The table below holds 10 crystals with the Heusler structure that contain cobalt. Its columns give the maximum atomic spin moment and density of states near the Fermi level. The values come from calculations with PBE in FLEUR MaX-R8.1. The geometries come from an earlier relaxation with PBEsol. Mean atomic mass needs no calculation of the crystal. The formula fixes it.

<table>
<tr><th>crystal</th><th>mean atomic mass (u)</th><th>max. spin moment of an atom (μB)</th><th>DOS within 0.2 eV of the Fermi level (states/eV per atom)</th></tr>
<tr><td>ZnCo2As</td><td>64.5</td><td>0.701</td><td>0.445</td></tr>
<tr><td>CoNi2Rh</td><td>69.8</td><td>1.885</td><td>1.667</td></tr>
<tr><td>FeCoPt2</td><td>126.2</td><td>2.998</td><td>1.314</td></tr>
<tr><td>MnBe2Co</td><td>33.0</td><td>2.630</td><td>0.397</td></tr>
<tr><td>MnCo2Si</td><td>50.2</td><td>2.890</td><td>0.300</td></tr>
<tr><td>MnGaCo2</td><td>60.6</td><td>2.598</td><td>0.534</td></tr>
<tr><td>MnCo2Ge</td><td>61.4</td><td>2.954</td><td>0.310</td></tr>
<tr><td>FeCoPd2</td><td>81.9</td><td>3.070</td><td>1.441</td></tr>
<tr><td>GaFe2Co</td><td>60.1</td><td>2.051</td><td>1.099</td></tr>
<tr><td>Fe2CoRh</td><td>68.4</td><td>2.970</td><td>0.890</td></tr>
</table>

Crystals with a higher mean atomic mass mostly have a higher density of states near the Fermi level as well. This is a tendency, not a strict rule. One exception is ZnCo2As against GaFe2Co. ZnCo2As has the higher mean atomic mass (64.5 u against 60.1 u). Yet its density of states near the Fermi level is lower: 0.445 states/eV per atom against 1.099 states/eV per atom. Likewise, compare FeCoPt2 with CoNi2Rh. The mean atomic mass of FeCoPt2 is 126.2 u, and that of CoNi2Rh is 69.8 u. The higher mean atomic mass belongs to FeCoPt2. The density of states near the Fermi level of FeCoPt2 is nevertheless lower, with 1.314 states/eV per atom against 1.667 states/eV per atom.